### Sheets that contain sulfur and their calculated mean nearest-neighbour distance and energy above the bulk

For 9 sheets that contain sulfur, the mean nearest-neighbour distance and energy above the bulk were calculated with PET-MAD-S 1.6+D3(BJ), using UPET. The results are given in the table below.

| crystal | form | mean nearest-neighbour distance (Å) | energy above the bulk (J/m²) |
|---|---|---|---|
| SiSeS | 5 layers | 2.368 | 0.41 |
| WMoS4 | 3 layers | 2.403 | 0.51 |
| Hf3TiS8 | single layer | 2.482 | 0.37 |
| WTeS | 4 layers | 2.519 | 0.52 |
| ZrHf4S10 | single layer | 2.542 | 0.34 |
| ZrHf3Se3S5 | single layer | 2.575 | 0.34 |
| In4TeSeS2 | single layer | 2.585 | 0.28 |
| ZrSeS | 3 layers | 2.608 | 0.36 |
| Bi2Te2S | 2 layers | 3.013 | 0.34 |

- Among these crystals, the energy above the bulk of WTeS is the highest, at 0.52 J/m². That of In4TeSeS2 is the lowest, at 0.28 J/m².
- Crystals with a larger mean nearest-neighbour distance tend to have a lower energy above the bulk.
- An exception is found in WTeS and SiSeS: although the mean nearest-neighbour distance of WTeS is larger (2.519 Å against 2.368 Å), its energy above the bulk is higher than that of SiSeS (0.52 J/m² against 0.41 J/m²).
- The tendency is also not followed by ZrSeS relative to ZrHf4S10. At 2.608 Å, the mean nearest-neighbour distance of ZrSeS is larger than that of ZrHf4S10 (2.542 Å), whereas the energy above the bulk of ZrSeS, at 0.36 J/m², is higher than that of ZrHf4S10, at 0.34 J/m².
- Although the mean nearest-neighbour distance of WTeS (2.519 Å) is close to that of ZrHf4S10 (2.542 Å), their energy above the bulk differs clearly: 0.52 J/m² against 0.34 J/m².